Crystals that contain chlorine: maximum zone-centre phonon frequency without LO shift and Young's modulus

Below are 10 crystals that contain chlorine. The columns give their maximum zone-centre phonon frequency without LO shift and Young's modulus. These values come from SevenNet-l3i5+D3(BJ) calculations in SevenNet.

| crystal | structure | max. phonon at Γ, no LO shift (cm⁻¹) | Young's modulus (GPa) |
|---|---|---|---|
| S3Cl2 | P2_1/c | 620 | 20.2 |
| CdGeCl6 | R3 | 303 | 17.6 |
| ScVCl8 | P2 | 411 | 13.5 |
| Zr2BrN2Cl | R3m | 642 | 65.0 |
| ScTaCl8 | P2 | 406 | 17.5 |
| AlCuNCl | P3m1 | 686 | 125.1 |
| Li2BiCl5 | I4/m | 488 | 26.8 |
| Cs3CdCl5 | I4/mcm | 267 | 17.0 |
| YBe2N2Cl | P-6m2 | 732 | 139.8 |
| PCl3 | P6_3 | 494 | 6.8 |

YBe2N2Cl has the highest maximum zone-centre phonon frequency without LO shift in the table, at 732 cm⁻¹. Cs3CdCl5 has the lowest, at 267 cm⁻¹. The Young's modulus mostly grows with the maximum zone-centre phonon frequency without LO shift. A few crystals may break this pattern. Compare PCl3 with CdGeCl6. The maximum zone-centre phonon frequency without LO shift is higher for PCl3, at 494 cm⁻¹ against 303 cm⁻¹. The Young's modulus of PCl3, 6.8 GPa, is nevertheless lower than that of CdGeCl6, 17.6 GPa. 3 crystals contain nitrogen. Their mean maximum zone-centre phonon frequency without LO shift is 687 cm⁻¹. The mean for the others is 427 cm⁻¹.